Table: band gaps for crystals that contain magnesium

This table holds the band gaps for 8 crystals that contain magnesium. None of it is measured: the numbers were computed with PBE, using Elk. Keep in mind that the geometries were taken from a PBEsol relaxation done beforehand. The mean atomic mass column is taken from the formula, not from any of the runs.

```
crystal,structure,band gap (eV),mean atomic mass (u)
MgO,P6_3/mmc,2.52,20.15
Mg2SeS,R-3m,1.99,39.91
Mg4GeSn,P4/mmm,0.00,48.09
MgTe,rock salt,0.46,75.95
MgZnTe2,P3m1,1.35,86.22
MgCdTe2,I-42d,1.61,97.98
Mg2ZnAu3,P-3m1,0.00,117.48
LuYMgOs,F-43m,0.00,119.60
```

On the whole, the mean atomic mass goes down as the band gap goes up. Expect some exceptions. Take MgCdTe2 (band gap 1.61 eV, mean atomic mass 97.98 u) and Mg4GeSn (band gap 0.00 eV, mean atomic mass 48.09 u). The first has the larger band gap, but its mean atomic mass is higher, which goes against the trend.